# Crystals of space group P-6m2: Fermi velocity and maximum zone-centre phonon frequency without LO shift

This table covers 13 crystals of space group P-6m2. The columns give Fermi velocity and maximum zone-centre phonon frequency without LO shift, calculated with PBE in VASP 6.6.1.

| crystal | mean Fermi velocity (×10⁵ m/s) | max. phonon at Γ, no LO shift (cm⁻¹) |
|---|---|---|
| TaWSi2 | 4.606 | 417 |
| Cd2BiCl | 4.771 | 130 |
| ZrTaSe2 | 2.483 | 281 |
| Cu2AgSn | 8.696 | 246 |
| Al2CoCu | 4.172 | 354 |
| CdPt2Sn | 7.957 | 150 |
| HfWSi2 | 4.319 | 391 |
| Cr2AsP | 3.264 | 325 |
| CdCu2Sn | 9.423 | 225 |
| ZnCuO2 | 2.829 | 427 |
| NiRu3 | 4.068 | 268 |
| NaAuHg | 9.693 | 137 |
| Co2PBr | 2.070 | 403 |

- Where the Fermi velocity is higher, the maximum zone-centre phonon frequency without LO shift is mostly lower.
- TaWSi2 and ZrTaSe2 break the trend. The Fermi velocity is higher for TaWSi2 (4.606 ×10⁵ m/s) than for ZrTaSe2 (2.483 ×10⁵ m/s). The maximum zone-centre phonon frequency without LO shift is higher for TaWSi2 (417 cm⁻¹) than for ZrTaSe2 (281 cm⁻¹).
- The crystals that contain cadmium number 3. Their maximum zone-centre phonon frequency without LO shift is 168 cm⁻¹ on average, against 325 cm⁻¹ for the others.
- The maximum zone-centre phonon frequency without LO shift is highest for ZnCuO2 (427 cm⁻¹) and lowest for Cd2BiCl (130 cm⁻¹).